### Calculated density and mean nearest-neighbour distance, crystals of two elements

The following table holds density and mean nearest-neighbour distance of 8 crystals of two elements, as computed with LDA in SIESTA.

```
crystal           density (g/cm³)  mean nearest-neighbour distance (Å)
Si3C (Fmm2)                  2.64                                1.916
ZrC (rock salt)              6.83                                2.324
WP2 (C2/m)                   9.51                                2.372
IrSe2 (Pa-3)                10.61                                2.490
AlAs (NiAs type)             4.75                                2.612
Al4Cu (R-3m)                 3.91                                2.640
AlSb (rock salt)             5.40                                2.838
ZnSn3 (P6_3/mmc)             7.48                                3.127
```

We find no clear link between the density and the mean nearest-neighbour distance for these crystals. Among these crystals, ZnSn3 shows the largest mean nearest-neighbour distance (3.127 Å), while Si3C shows the smallest (1.916 Å).